# Data brief: band gap and formation energy of crystals that contain indium

This brief records the band gap and formation energy calculated for 11 crystals that contain indium. All values came from PBEsol calculations run in ABINIT 10.8.3.

| crystal | band gap (eV) | formation energy (eV/atom) |
|---|---|---|
| InAg5 (Pmm2) | 0.0 | -0.01 |
| InCu5 (Pmm2) | 0.0 | 0.08 |
| InAgAu2Sn (P-6m2) | 0.0 | -0.13 |
| GaIn3SbP3 (Pmm2) | 0.0 | -0.16 |
| InAu5 (Pmm2) | 0.0 | -0.04 |
| In2BP3 (Imm2) | 0.2 | -0.07 |
| AlGaIn2As4 (P-42m) | 0.2 | -0.27 |
| In6AsP5 (Cm) | 0.4 | -0.20 |
| YGaIn4N6 (P3) | 0.7 | -0.38 |
| YSc2In2N5 (Imm2) | 0.9 | -1.11 |
| InBN2 (Pmn2_1) | 1.1 | -0.16 |

InCu5 had the highest formation energy, at 0.08 eV/atom, and YSc2In2N5 the lowest, at -1.11 eV/atom. Where the band gap was larger, the formation energy was usually lower. In2BP3 (band gap 0.2 eV, formation energy -0.07 eV/atom) and GaIn3SbP3 (band gap 0.0 eV, formation energy -0.16 eV/atom) did not fit: the crystal with the larger band gap had the higher formation energy. Likewise, InBN2 showed the larger band gap (1.1 eV, compared with 0.2 eV for AlGaIn2As4), while its formation energy was higher (-0.16 eV/atom, compared with -0.27 eV/atom). The series InCu5 0.08 eV/atom, InAg5 -0.01 eV/atom, InAu5 -0.04 eV/atom differed in one element only, taken down a group, and the formation energy dropped at each step.